For 17 crystals of space group R3m, volume per atom and density were calculated with PBE, using VASP 6.6.1. The results are collected below. Mean atomic masses are taken from the formulas, not from the calculations.

| crystal | volume per atom (Å³) | density (g/cm³) | mean atomic mass (u) |
|---|---|---|---|
| Li5B4 | 11.97 | 1.20 | 9 |
| BeN | 7.57 | 2.52 | 12 |
| NaH | 16.43 | 1.21 | 12 |
| MgBe3 | 15.47 | 1.38 | 13 |
| H3BrO | 15.67 | 2.10 | 20 |
| MgS | 23.09 | 2.03 | 28 |
| TiBrF3 | 27.23 | 2.25 | 37 |
| Ti2S | 16.08 | 4.40 | 43 |
| GaS2 | 18.70 | 3.96 | 45 |
| B3As5 | 37.16 | 2.27 | 51 |
| Be2Se3 | 18.27 | 4.63 | 51 |
| SiGe3 | 22.82 | 4.47 | 61 |
| Ga2SbAs | 26.93 | 5.18 | 84 |
| CsCl | 37.04 | 3.77 | 84 |
| Na3TlTe2 | 34.93 | 4.19 | 88 |
| BiO | 18.32 | 10.20 | 112 |
| Sn2Sb | 30.41 | 6.54 | 120 |

No crystal in the table exceeds the volume per atom of B3As5, 37.16 Å³, and none falls below that of BeN, 7.57 Å³. Most crystals with a higher mean atomic mass also have a larger volume per atom, with some exceptions. The trend does not always hold. BiO has a higher mean atomic mass than B3As5 (112 u against 51 u), yet its volume per atom is smaller: 18.32 Å³ compared with 37.16 Å³. A mean volume per atom of 13.77 Å³ holds for the 3 crystals that contain beryllium. The rest average 24.06 Å³.

PBE usually gives volumes slightly larger than measured, and so densities slightly too low.